# Results for crystals that contain strontium: volume per atom and band gap

The table lists the volume per atom and band gap of 12 crystals that contain strontium, calculated with TPSS in VASP. Unlike the other columns, the mean atomic mass is taken from the formula, not from the calculations.

| crystal | structure | volume per atom (Å³) | band gap (eV) | mean atomic mass (u) |
|---|---|---|---|---|
| SrGa2 | P6/mmm | 25.7 | 0.00 | 75.69 |
| SrAl2Si2 | P-3m1 | 22.6 | 0.00 | 39.55 |
| SrO | P6_3/mmc | 20.6 | 2.85 | 51.81 |
| Cs2SrV4O12 | P4/mmm | 19.2 | 2.62 | 39.43 |
| SrCN2 | R-3m | 17.5 | 3.60 | 31.91 |
| BaSrHfSnO6 | F-43m | 14.2 | 4.03 | 61.81 |
| BaSrZrTiO6 | Pmm2 | 13.7 | 2.49 | 46.00 |
| SrNbO3 | cubic perovskite | 13.6 | 0.00 | 45.70 |
| BaSrHfTiO6 | F-43m | 13.4 | 2.55 | 54.73 |
| BaSrTiSnO6 | Pmm2 | 13.3 | 2.79 | 48.75 |
| Sr2HfTiO6 | Fm-3m | 13.0 | 2.57 | 49.76 |
| SrTiO3 | cubic perovskite | 12.1 | 1.89 | 36.70 |

No tendency connects the mean atomic mass with the band gap among these crystals. A mean band gap of 2.96 eV is found for the 4 crystals that contain barium, compared with 1.69 eV for the rest.